Mean nearest-neighbour distance, bulk modulus and maximum zone-centre phonon frequency without LO shift in crystals of space group Cm

This table gives calculated mean nearest-neighbour distance, bulk modulus and maximum zone-centre phonon frequency without LO shift of 8 crystals of space group Cm. The calculations were done with PET-OMAD-S in UPET 0.3.1.

| crystal | mean nearest-neighbour distance (Å) | bulk modulus (GPa) | max. phonon at Γ, no LO shift (cm⁻¹) |
|---|---|---|---|
| AlGaPN | 2.0532 | 114 | 571 |
| WMo2N3 | 2.1539 | 355 | 632 |
| Y2Sc3AlN6 | 2.1562 | 180 | 691 |
| TiTa2Nb2C5 | 2.1842 | 279 | 685 |
| YSc3InN5 | 2.2402 | 185 | 614 |
| Si5Ge6Sn | 2.4077 | 71 | 396 |
| Ag2HgSnSe3S | 2.5175 | 52 | 305 |
| Bi3SbTe3Se3 | 2.9308 | 30 | 167 |

For most crystals, the higher the maximum zone-centre phonon frequency without LO shift, the higher the bulk modulus. Y2Sc3AlN6 and WMo2N3 go against this. Y2Sc3AlN6 has the higher maximum zone-centre phonon frequency without LO shift (691 cm⁻¹ against 632 cm⁻¹), yet its bulk modulus, 180 GPa, is lower than that of WMo2N3, 355 GPa. The highest bulk modulus belongs to WMo2N3 with 355 GPa, the lowest bulk modulus to Bi3SbTe3Se3 with 30 GPa.